## Computed bulk modulus and band gap for a set of crystals of three elements

Using PBEsol as implemented in the unnamed code, we computed the bulk modulus and band gap of 8 crystals of three elements, and the table shows them side by side. Unlike the other columns, the mean atomic mass comes straight from the formula rather than from the calculations.

```
crystal  structure  mean atomic mass (u)  bulk modulus (GPa)  band gap (eV)
TiOF2     P4_2/mmc                    25                 143            2.0
PbSnS2        R-3m                    98                  60            0.2
K3GaF6       Fm-3m                    30                  41            6.0
InGaN2        P3m1                    53                 154            0.3
Cr2AlB2       Cmmm                    31                 241            0.0
BaMgF4      Cmc2_1                    40                  57            7.0
Nb2AlC    P6_3/mmc                    56                 183            0.0
Nb2SnC    P6_3/mmc                    79                 177            0.0
```

The 3 crystals that contain fluorine have a mean band gap of 5.0 eV, against 0.1 eV for the rest. A higher bulk modulus generally goes with a smaller band gap here, although individual crystals may not follow it. The rule does not hold for every pair. TiOF2 has a higher bulk modulus than PbSnS2 (143 GPa against 60 GPa), yet a larger band gap (2.0 eV against 0.2 eV).